### Selected crystals that contain indium: calculated minimum direct gaps

This table contains calculated minimum direct gaps for 20 crystals that contain indium. Method: PBE. Code: CP2K. Crystal structures were relaxed beforehand with PBEsol. Mean atomic mass: computed from the formula, independent of the calculations.

```
crystal      structure  minimum direct gap (eV)  mean atomic mass (u)
Al3InCd2Se8         C2                     1.75                  75.2
InAgCl2           R-3m                     2.21                  73.4
ScIn3N4             Pm                     0.78                  55.7
In2O3             C2/m                     0.93                  55.5
AlGa4In2P7        Imm2                     1.35                  53.7
La2ScInO6       P4/mmm                     2.74                  53.4
ScIn2N3          P-3m1                     1.21                  52.8
AlGaIn2S6           Cm                     1.63                  51.9
Zn2In2CdO6         R3m                     0.42                  51.7
AlGaInP3          Imm2                     1.49                  50.7
YAlIn2N4            Pm                     1.05                  50.2
AlIn2N3           Imm2                     0.60                  49.8
Ga2InN3             Cm                     0.79                  49.4
In2GeSnO7           Cm                     1.73                  48.5
Al2GaIn3N6        P3m1                     0.30                  46.0
YGa2InO6         P-3m1                     2.24                  43.9
ScAlIn2O6           R3                     3.01                  39.8
InBN2              R3m                     0.88                  38.4
Al3InN4           P3m1                     1.52                  31.5
LiInSi2O6         Pmm2                     3.07                  27.4
```

No clear relation between minimum direct gap and mean atomic mass appears in this table. Crystals that contain nitrogen (8 in the table) average 0.89 eV in minimum direct gap, against 1.88 eV for the others.

The minimum direct gap of Al3InCd2Se8, 1.75 eV, is close to that of In2GeSnO7, 1.73 eV. Their mean atomic mass differs markedly, 75.2 u against 48.5 u. Extremes of minimum direct gap: maximum 3.07 eV (LiInSi2O6), minimum 0.30 eV (Al2GaIn3N6).